Calculation results for crystals that contain silicon, mean nearest-neighbour distance, minimum direct gap and effective electron mass

Below are 8 crystals that contain silicon. For each, the mean nearest-neighbour distance, minimum direct gap and effective electron mass were calculated. The calculations used WC in SIESTA.

| crystal | structure | mean nearest-neighbour distance (Å) | minimum direct gap (eV) | electron mass (mₑ) |
|---|---|---|---|---|
| Li2HgSiSe4 | I-42m | 2.39 | 1.495 | 0.16 |
| ZnCdSiO4 | Imma | 1.90 | 1.114 | 0.24 |
| Si3GeO8 | Immm | 1.79 | 3.381 | 0.42 |
| Si9Ge | R3m | 2.37 | 1.303 | 0.26 |
| SiO2 | Ima2 | 1.63 | 6.795 | 1.29 |
| ZnAu2SiS4 | I-4 | 2.26 | 0.785 | 0.13 |
| Si2GeO6 | C222 | 1.64 | 4.401 | 0.68 |
| In4SiO8 | C2/m | 1.98 | 1.195 | 0.21 |

Crystals with a larger mean nearest-neighbour distance mostly have a smaller effective electron mass. Si9Ge is an exception. Its mean nearest-neighbour distance is larger than that of In4SiO8, 2.37 Å against 1.98 Å. Yet its effective electron mass is larger, 0.26 mₑ against 0.21 mₑ. The mean nearest-neighbour distance is largest for Li2HgSiSe4 and smallest for SiO2. The values are 2.39 Å and 1.63 Å. The mean nearest-neighbour distance is almost equal for SiO2 (1.63 Å) and Si2GeO6 (1.64 Å). The effective electron mass is not: 1.29 mₑ for SiO2, 0.68 mₑ for Si2GeO6.